Crystals of space group I4/mcm: band gaps

Below you'll find 6 crystals of space group I4/mcm with their band gaps. These are calculated values. The method was PBE, run in FLEUR MaX-R8.1. The structures were not relaxed with the method used here. That step was done with PBEsol. The mean atomic mass is not a result of the calculations. It follows from the formula.

| crystal | band gap (eV) | mean atomic mass (u) |
|---|---|---|
| LuTlTe2 | 0.94 | 158.6 |
| KInTe2 | 0.97 | 102.3 |
| NaInTe2 | 0.59 | 98.3 |
| LiInTe2 | 0.40 | 94.2 |
| CrFe4SiB2 | 0.00 | 40.6 |
| MnZnO3 | 0.36 | 33.7 |

Crystals with a higher mean atomic mass mostly have a larger band gap as well. It is a tendency, not a strict rule. Against this, LuTlTe2 has a higher mean atomic mass than KInTe2 (158.6 u against 102.3 u). Its band gap, 0.94 eV, is smaller than that of KInTe2, 0.97 eV. In the series LiInTe2 0.40 eV, NaInTe2 0.59 eV, KInTe2 0.97 eV, one element moves down its group. Each step raises the band gap.